### Minimum direct gap and formation energy of crystals that contain oxygen

The table lists 12 crystals that contain oxygen together with their minimum direct gap and formation energy, as calculated with PBEsol in Quantum ESPRESSO. The mean atomic mass is not a calculated result. It follows directly from the formula.

| crystal | structure | minimum direct gap (eV) | mean atomic mass (u) | formation energy (eV/atom) |
|---|---|---|---|---|
| WMoO6 | P6/mmm | 0.251 | 46.97 | -2.045 |
| Mg2Zn3Cd3O8 | P3m1 | 0.286 | 44.37 | -1.561 |
| K2O | rutile | 0.715 | 31.40 | -1.028 |
| CdSnO3 | Pnma | 0.837 | 55.82 | -1.485 |
| Na2TiMoO6 | R3 | 1.994 | 28.58 | -2.380 |
| AlGa2InO6 | P-3m1 | 2.254 | 37.72 | -2.060 |
| ZrHf2SiO8 | R3m | 2.414 | 50.36 | -3.071 |
| LiNbO3 | cubic perovskite | 2.475 | 29.57 | -2.485 |
| LiHC2O2 | P-1 | 3.229 | 10.66 | -1.095 |
| Mg2ZrO4 | Imma | 3.890 | 29.12 | -3.034 |
| Mg4Ta2O9 | P-3c1 | 4.289 | 40.21 | -2.904 |
| ScAlO3 | Pnma | 4.855 | 23.99 | -3.381 |

Where the formation energy is higher, the minimum direct gap is usually smaller. LiHC2O2 and Na2TiMoO6 go against this. The formation energy of LiHC2O2 is higher (-1.095 eV/atom versus -2.380 eV/atom), but its minimum direct gap, 3.229 eV, is larger than the 1.994 eV of Na2TiMoO6. Likewise, K2O has a higher formation energy than WMoO6 (-1.028 eV/atom and -2.045 eV/atom), while its minimum direct gap is larger, with 0.715 eV for K2O and 0.251 eV for WMoO6.